**A comparison of band gaps in crystals of four elements**

For this report, 12 crystals of four elements were studied. Their band gaps, as calculated with PBEsol in GPAW, are shown in the table. The crystal structures used here had been relaxed beforehand with a different method, PBE. The mean atomic mass does not come from the calculations, since it is fixed by the chemical formula.

```
crystal,structure,mean atomic mass (u),band gap (eV)
ZnSiSbP,Pmm2,62,0.000
AlGaCu2O4,C2/m,36,1.238
TaNbCu2S6,Pmc2_1,59,0.273
HfSiGe2O8,Pmmm,40,1.385
Al2Ga3BN6,P3m1,30,2.699
Zn8Te3Se2S3,Pm,72,0.737
Si8GeSn6C,Amm2,64,0.000
Sr2AgAuP2,P-6m2,90,0.000
LuYSc2O6,Pm,45,2.872
Li2Cu2SnS4,I-42m,43,0.303
Ti2SnPbO6,P4mm,52,1.084
InCdAgSb2,Cmc2_1,116,0.000
```

Taking only the 4 crystals that contain oxygen, the mean band gap comes out as 1.645 eV, compared with 0.501 eV for the remaining ones. When the crystals are compared, those with a higher mean atomic mass usually show a smaller band gap, though there may be exceptions. An exception is LuYSc2O6: its mean atomic mass is higher than that of AlGaCu2O4 (45 u against 36 u), yet its band gap is larger (2.872 eV against 1.238 eV).